### Data on crystals that contain mercury: minimum direct gaps

The table below lists the minimum direct gaps of 17 crystals that contain mercury, calculated with GLLB-SC in GPAW. With LDA, the crystal structures had been relaxed prior to the calculations reported here. The column of mean atomic mass derives from the chemical formula rather than from the calculations.

\begin{tabular}{lrrr}
\hline
crystal & structure & minimum direct gap (eV) & mean atomic mass (u) \\
\hline
HgPbTeSe & P3m1 & 0.707 & 154 \\
CdHg5Te6 & C2 & 0.840 & 157 \\
Cd5HgTe6 & P3m1 & 0.996 & 127 \\
MgHgSe2 & R3m & 1.068 & 96 \\
ZnHgS2 & P3m1 & 1.089 & 83 \\
MgHgSe2 & P3m1 & 1.097 & 96 \\
Zn5CdHg2Te8 & Pm & 1.176 & 116 \\
Zn5HgTe6 & P3m1 & 1.292 & 108 \\
MgCd2HgTe4 & Pm & 1.295 & 120 \\
ZnCdHgS3 & Imm2 & 1.746 & 79 \\
Mg3Cd4HgTe8 & Pm & 1.782 & 109 \\
HgPbS2 & R3m & 1.866 & 118 \\
MgHgS2 & R3m & 1.907 & 72 \\
Mg3Cd4HgSe8 & Pm & 1.935 & 85 \\
Zn5CdHg2S8 & Pm & 2.181 & 69 \\
Mg3Cd4HgS8 & Pm & 2.793 & 61 \\
Cs2HgF4 & I4/mmm & 5.692 & 77 \\
\hline
\end{tabular}

- Of all entries, Cs2HgF4 has the largest minimum direct gap (5.692 eV) and HgPbTeSe the smallest (0.707 eV).
- On the whole, the mean atomic mass runs against the minimum direct gap, with a larger minimum direct gap usually accompanied by a lower mean atomic mass.
- For HgPbS2 and ZnHgS2, the tendency is reversed. Although HgPbS2 has the larger minimum direct gap (1.866 eV against 1.089 eV), its mean atomic mass of 118 u is higher than that of ZnHgS2, 83 u.
- Down one group of the periodic table, with all else unchanged, the minimum direct gap decreases at every step: Mg3Cd4HgS8 2.793 eV, Mg3Cd4HgSe8 1.935 eV, Mg3Cd4HgTe8 1.782 eV.